Volume per atom and formation energy for a set of crystals of space group P-3m1

Listed here are the volume per atom and formation energy of 7 crystals of space group P-3m1. All values were obtained from r2SCAN calculations run in GPAW.

| crystal | volume per atom (Å³) | formation energy (eV/atom) |
|---|---|---|
| Ti4AlInN2 | 13.72 | -1.2386 |
| Mg3P2 | 19.45 | -0.7932 |
| CaSn2Sb2 | 31.97 | -0.2382 |
| Ge3Sn | 25.78 | 0.0563 |
| Ta4V6SiGe | 14.87 | -0.3233 |
| Ta2NbC3 | 11.16 | -0.7254 |
| VMoN2 | 9.31 | -0.8498 |

Where a crystal has a higher formation energy than another, its volume per atom is in most cases larger as well. An exception is found for Ge3Sn and CaSn2Sb2: Ge3Sn has the higher formation energy of the two (0.0563 eV/atom against -0.2382 eV/atom), yet its volume per atom is smaller (25.78 Å³ against 31.97 Å³). Of all entries, CaSn2Sb2 has the largest volume per atom, at 31.97 Å³, while VMoN2 has the smallest volume per atom, at 9.31 Å³.